Calculated density, mean nearest-neighbour distance and formation energy of crystals of three elements

For 11 crystals of three elements, the table gives the density, mean nearest-neighbour distance and formation energy as calculated with SevenNet-l3i5 in SevenNet.

```
crystal    structure  density (g/cm³)  mean nearest-neighbour distance (Å)  formation energy (eV/atom)
Ta3WC4          C2/c            14.48                                2.205                      -0.424
Fe2Pd3Pt3       P4mm            14.17                                2.724                      -0.193
HfNi2Si         Pmma             9.95                                2.442                      -0.644
PdPtSi2       Pmc2_1             9.71                                2.457                      -0.614
CeCuSn        P6_3mc             7.70                                2.828                      -0.469
CoNiSi      P6_3/mmc             7.43                                2.324                      -0.477
AlNiCu2      Heusler             7.35                                2.499                      -0.218
MgBi2O6         C2/m             6.86                                2.067                      -1.077
SrZrI2         P-3m1             5.99                                3.149                      -0.701
Mg3ZnS4        Pm-3m             3.13                                2.604                      -1.187
LiNO2           Imm2             2.03                                1.507                      -0.897
```

Crystals with a higher density mostly have a higher formation energy as well. One departure is seen for HfNi2Si, whose density of 9.95 g/cm³ is higher than the 7.35 g/cm³ of AlNiCu2, while its formation energy of -0.644 eV/atom is lower than the -0.218 eV/atom of AlNiCu2.